**Crystals of four elements, with calculated minimum direct gap and formation energy**

Calculations with r2SCAN in VASP 6.6.1 gave the minimum direct gap and formation energy shown here. The table contains 8 crystals of four elements.

```
crystal     structure  minimum direct gap (eV)  formation energy (eV/atom)
Cs4ZnHgCl8         Pm                      3.5                       −1.80
LaNbSn2O6         R-3                      2.8                       −2.44
CaZrPb2O6        P4mm                      2.1                       −2.27
Ti2SnPbO6        Amm2                      1.9                       −2.53
NbPb2SbO6        Pmm2                      1.4                       −1.80
SiGeSn4N8          Pm                      1.3                       −0.07
Pb6Te3SeS2       Pmmm                      0.3                       −0.52
Sn4PbTe3S2       I4mm                      0.2                       −0.31
```

- The minimum direct gap ranges from 0.2 eV for Sn4PbTe3S2 to 3.5 eV for Cs4ZnHgCl8.
- As a rule, a larger minimum direct gap comes with a lower formation energy. The trend is clear but not strict.
- Against the trend, the formation energy of Cs4ZnHgCl8 is higher than that of Ti2SnPbO6, at −1.80 eV/atom against −2.53 eV/atom. This holds although the minimum direct gap of Cs4ZnHgCl8 is larger, at 3.5 eV against 1.9 eV.